SevenNet calculations with SevenNet-0 provided the Debye temperature, minimum optical phonon frequency and Poisson's ratio of the 9 crystals that contain antimony in the table.

```
crystal           elastic Debye temperature (K)  min. optical phonon at Γ (cm⁻¹)  Poisson's ratio
V3Sb7 (Im-3m)                            193.52                               37             0.37
In4Sb2AsP (R3m)                          162.31                               25             0.36
Ga3InSb4 (Amm2)                          172.89                               42             0.34
Al4Sb3As (Cm)                            241.22                               57             0.33
In4SbP3 (Amm2)                           206.10                               45             0.33
Al6Sb2AsP3 (Pm)                          334.00                               50             0.32
Ga3InSb2As2 (Pm)                         196.86                               43             0.32
Al6SbAsP4 (Cm)                           396.13                               65             0.32
Ca2SbF (P4/mmm)                          264.97                               87             0.30
```

The minimum optical phonon frequency tends to fall as the Poisson's ratio rises across the table. Al4Sb3As departs from this tendency: its Poisson's ratio is higher than that of Ga3InSb2As2 (0.33 against 0.32), yet its minimum optical phonon frequency is higher (57 cm⁻¹ against 43 cm⁻¹). The highest and lowest values of the Poisson's ratio are those of V3Sb7 (0.37) and Ca2SbF (0.30). Such results leave open whether every crystal listed can be synthesized. Several are hypothetical structures.